# Calculated distance to the site's neighbours and change in volume per atom of point defects in crystals that contain nickel

Calculations with MACE-MPA-0 in MACE gave the distance to the site's neighbours and change in volume per atom of 13 point defects in crystals that contain nickel. These values are collected in the table.

```
crystal      crystal structure                                           defect  mean distance to neighbours (Å)  change in volume (%)
MnNiO3                     R-3                                           25% Mg                            2.060                  -1.2
SrNiAgAs2                I-4m2     10% P, +2% biaxial strain in the (001) plane                            2.397                  -1.2
FeNi6Pt                 P4/mmm                       Al-doped, cell of 32 atoms                            2.545                  -0.9
FeNi                      Cmmm                       Cr-doped, cell of 36 atoms                            2.521                  -0.1
FeNi3                   I4/mmm                                           20% Cu                            2.521                   0.0
FeCoNiPt                  Pmmm  12.5% Au, −1% biaxial strain in the (001) plane                            2.626                   0.3
MnFeNi5Pt               P4/mmm                                            5% Li                            2.569                   0.5
CaMgNi4                  F-43m                       Cd-doped, cell of 24 atoms                            2.952                   0.7
Ni3O8                      R-3                        N-doped, cell of 33 atoms                            1.409                   0.7
HfNi2              cubic Laves                       Au-doped, cell of 24 atoms                            2.558                   2.5
NiSi2                     R-3m  6.25% Sb, −2% biaxial strain in the (111) plane                            2.678                   3.0
Al5Ni3                  P4/mmm                                         16.7% Au                            2.812                   4.8
Ni7PdSi4Ge4                 Pm                                           25% Pb                            2.707                   5.0
```

With 2.521 Å and 2.558 Å, the distance to the site's neighbours of FeNi3 with 20% Cu and Au-doped HfNi2 is nearly the same. The change in volume per atom of FeNi3 with 20% Cu is 0.0 %, that of Au-doped HfNi2 is 2.5 %. In most pairs of crystals, the one with the larger distance to the site's neighbours also has the larger change in volume per atom. Al-doped FeNi6Pt is an exception. Its distance to the site's neighbours is larger than that of N-doped Ni3O8, 2.545 Å against 1.409 Å. Yet its change in volume per atom is smaller, -0.9 % against 0.7 %. The tendency fails for Cd-doped CaMgNi4 and NiSi2 with 6.25% Sb too. With 2.952 Å against 2.678 Å, Cd-doped CaMgNi4 has the larger distance to the site's neighbours. Its change in volume per atom, 0.7 %, is smaller than the 3.0 % found for NiSi2 with 6.25% Sb. Averaged over the 5 crystals that contain iron, the change in volume per atom is 0.0 %. Averaged over the others, it is 1.8 %.